Let's look at 8 crystals that contain arsenic. We use GPAW with MS2 to calculate their minimum direct gap and volume per atom, and the table sums them up.

\begin{tabular}{lrrr}
\hline
crystal & structure & minimum direct gap (eV) & volume per atom (Å³) \\
\hline
BAs & wurtzite & 2.71 & 13.6 \\
Li3As & P6\_3/mmc & 2.36 & 15.8 \\
Al2AsP & P-4m2 & 1.83 & 21.7 \\
Al2GaInAs3P & Pm & 1.52 & 23.5 \\
Ga2AsP & P-4m2 & 1.48 & 21.8 \\
AlInAsP & P3m1 & 1.26 & 24.1 \\
KSnAs & P6\_3mc & 0.79 & 31.3 \\
CaMgAsCl & Pmm2 & 0.15 & 24.4 \\
\hline
\end{tabular}

The table shows a clear tendency. Crystals whose minimum direct gap is larger mostly have a volume per atom that is smaller. Compare Al2GaInAs3P with Ga2AsP. With 1.52 eV against 1.48 eV, Al2GaInAs3P has the larger minimum direct gap, yet its volume per atom of 23.5 Å³ comes out larger than the 21.8 Å³ we find for Ga2AsP. Of all these crystals, CaMgAsCl shows the smallest minimum direct gap at 0.15 eV, while BAs reaches 2.71 eV, the largest minimum direct gap here.